Computed distance to the site's neighbours, change in volume per atom and density of states near the Fermi level of point defects in crystals that contain yttrium

Listed are 10 point defects in crystals that contain yttrium with their distance to the site's neighbours, change in volume per atom and density of states near the Fermi level, all calculated with PBEsol as implemented in VASP.

```
crystal,crystal structure,defect,mean distance to neighbours (Å),change in volume (%),DOS within 0.4 eV of the Fermi level (states/eV per atom)
YMg2,P6_3/mmc,8.33% Sr,3.6235,1.49,1.07
YOs2,P6_3/mmc,8.33% Ca,3.1380,-0.03,0.93
Y3Pd4,R-3,"Ni-doped, cell of 28 atoms",2.8568,-0.52,0.52
YS,rock salt,25% Se,2.7601,3.47,0.43
SrYPb6,Fm-3m,"Ga-doped, cell of 32 atoms",3.3742,-1.13,0.43
YSi3,I4/mmm,25% Hf,2.8851,-2.93,0.41
YCuAs2,P4/nmm,"Zn-doped, cell of 32 atoms",2.8805,-0.16,0.22
YB2C2,P4/mbm,"Ta-doped, cell of 40 atoms",2.6120,-2.67,0.15
YSc4N5,I4/mmm,20% O,2.3335,-1.22,0.13
YSc5N6,P-3m1,"Ti-doped, cell of 36 atoms",2.1585,-1.27,0.07
```

Among these crystals, the largest change in volume per atom belongs to YS with 25% Se and the smallest change in volume per atom to YSi3 with 25% Hf. As a rule, though not strictly, changes in volume per atom and densities of states near the Fermi level rise together in this table. Compare YSc4N5 with 20% O with YSi3 with 25% Hf: the change in volume per atom is -1.22 % against -2.93 %, while the density of states near the Fermi level is 0.13 states/eV per atom against 0.41 states/eV per atom, so the density of states near the Fermi level of YSc4N5 with 20% O is lower despite its larger change in volume per atom. The comparison of YS with 25% Se with YOs2 with 8.33% Ca gives one more exception. Although YS with 25% Se has the larger change in volume per atom of the two, 3.47 % against -0.03 %, its density of states near the Fermi level of 0.43 states/eV per atom is lower than the 0.93 states/eV per atom found for YOs2 with 8.33% Ca.